Volume per atom, transverse speed of sound, elastic constant C12 and band gap across crystals that contain gallium

The table below lists volume per atom, transverse speed of sound, elastic constant C12 and band gap for 13 crystals that contain gallium. All values were calculated with PBEsol in the unnamed code.

```
crystal	structure	volume per atom (Å³)	transverse speed of sound (km/s)	C12 (GPa)	band gap (eV)
GaCo	CsCl type	11.451	2.833	177.8	0.00
AlGaCO	P3m1	11.858	3.630	153.7	0.00
Ga3InN4	I4/mmm	10.281	4.121	148.3	0.00
LaScAlGaO6	R3	10.784	3.941	145.3	4.58
Cr4AlGa	P4/nmm	12.137	3.899	138.7	0.00
NbGaO4	I-4m2	12.157	3.051	136.1	1.83
Ga3AlN4	P3m1	11.148	4.489	130.3	2.28
Zn2GaIn3O8	R-3m	12.107	3.117	114.3	1.40
Sc4GaPt3	R-3m	17.596	1.984	107.3	0.00
SrGa2Ge2O8	P-3	15.169	2.654	79.0	2.96
GaAg2BS4	I-4	18.254	2.193	75.5	1.55
GaIrO4	I4_1md	10.270	3.361	65.4	0.00
GaIn3Sb2As2	P-4m2	29.864	2.010	31.2	0.00
```

The transverse speed of sound of Ga3AlN4 is the highest here, 4.489 km/s. The transverse speed of sound of Sc4GaPt3 is the lowest, 1.984 km/s. Volume per atom and transverse speed of sound mostly move in opposite directions. Where the volume per atom is larger, the transverse speed of sound is usually lower. Cr4AlGa is one case that doesn't fit. Its volume per atom of 12.137 Å³ is larger than the 11.451 Å³ of GaCo. Its transverse speed of sound of 3.899 km/s is higher than the 2.833 km/s of GaCo. Averaged over the 4 crystals that contain aluminium, the transverse speed of sound is 3.990 km/s. For the rest it is 2.814 km/s. Calculations like these do not show whether all of these crystals can be made. Some of them exist only on paper.